### Crystals of three elements: band gap, density and volume per atom

This screening covers 8 crystals of three elements. For each crystal, the band gap, density and volume per atom were computed at the PBE+D3(BJ) level using Quantum ESPRESSO 7.5.

\begin{tabular}{lrrr}
\hline
crystal & band gap (eV) & density (g/cm³) & volume per atom (Å³) \\
\hline
LiInI4 (P-3m1) & 0.0 & 5.422 & 32.1 \\
In8Se7S (P3m1) & 0.3 & 5.391 & 28.9 \\
GaSbTe3 (R3m) & 0.0 & 6.712 & 28.4 \\
SiSeS (Ima2) & 2.0 & 3.017 & 25.5 \\
Ga4N3Cl3 (Cm) & 1.9 & 3.701 & 19.2 \\
CaBe2As2 (P-3m1) & 0.6 & 4.054 & 17.0 \\
Al5InN6 (P31m) & 3.0 & 4.131 & 11.2 \\
NaSi2N3 (Cmc2\_1) & 4.4 & 3.169 & 10.6 \\
\hline
\end{tabular}

The density generally decreases with increasing band gap. This holds for most, though not necessarily all, of the crystals. Al5InN6 and Ga4N3Cl3 run against this trend. Al5InN6 has the larger band gap (3.0 eV against 1.9 eV). Yet its density is higher, at 4.131 g/cm³ against 3.701 g/cm³. The density of GaSbTe3 is the highest in this set, at 6.712 g/cm³. At the other end, SiSeS has a density of 3.017 g/cm³.